I calculated the density, band gap and mean nearest-neighbour distance of 7 crystals that contain oxygen with HSE06 in the unnamed plane-wave code and list the results in the table below. I list the mean atomic mass for reference. It follows from the chemical formula rather than from the calculations.

```
crystal,structure,density (g/cm³),band gap (eV),mean nearest-neighbour distance (Å),mean atomic mass (u)
BaAl2O4,P6_322,4.06,5.6,1.909,36.5
Cu4SeO,P-43m,5.42,2.4,1.922,58.2
BeCu3O4,P-43m,5.54,0.0,1.743,33.0
BaCaInRuO6,F-43m,6.16,2.4,2.132,48.9
NiCuO2,Pmmm,6.20,0.0,1.881,38.6
HfTiO4,P2_12_12_1,6.80,4.2,1.953,48.4
W18O49,P2/m,7.77,0.0,1.875,61.1
```

In general, the mean nearest-neighbour distance is larger where the band gap is larger, although the trend is not strict. Compare BaAl2O4 and BaCaInRuO6. The band gap of BaAl2O4 is larger (5.6 eV against 2.4 eV), but its mean nearest-neighbour distance is smaller (1.909 Å against 2.132 Å), contrary to the tendency.